**Electron affinity, surface energy and ionisation energy of films that contain copper**

Listed below are 6 films that contain copper with their electron affinity, surface energy and ionisation energy, as calculated with PBEsol in VASP 6.6.1.

<table>
<tr><th>crystal</th><th>crystal structure</th><th>film</th><th>electron affinity (eV)</th><th>surface energy (J/m²)</th><th>ionisation energy (eV)</th></tr>
<tr><td>AlInCu2O4(10-10)</td><td>P-3m1</td><td>13.3 Å</td><td>4.506</td><td>0.456</td><td>4.95</td></tr>
<tr><td>Ga2CuAgO4(11-20)</td><td>P-6m2</td><td>7.5 Å</td><td>4.334</td><td>1.073</td><td>4.76</td></tr>
<tr><td>Cu2SnS3(010)</td><td>Cc</td><td>11.4 Å</td><td>4.831</td><td>0.493</td><td>4.93</td></tr>
<tr><td>CuH(11-20)</td><td>wurtzite</td><td>8.5 Å</td><td>3.827</td><td>0.547</td><td>4.57</td></tr>
<tr><td>CuTe2I(110)</td><td>P2_1/c</td><td>8.0 Å</td><td>5.037</td><td>0.299</td><td>5.13</td></tr>
<tr><td>Cu2O(111)</td><td>Pn-3m</td><td>9.8 Å</td><td>4.295</td><td>0.911</td><td>4.86</td></tr>
</table>

A higher ionisation energy mostly went together with a larger electron affinity. The tendency did not hold for AlInCu2O4(10-10) and Cu2SnS3(010). With a higher ionisation energy (4.95 eV against 4.93 eV), AlInCu2O4(10-10) nevertheless had the smaller electron affinity of the two (4.506 eV against 4.831 eV).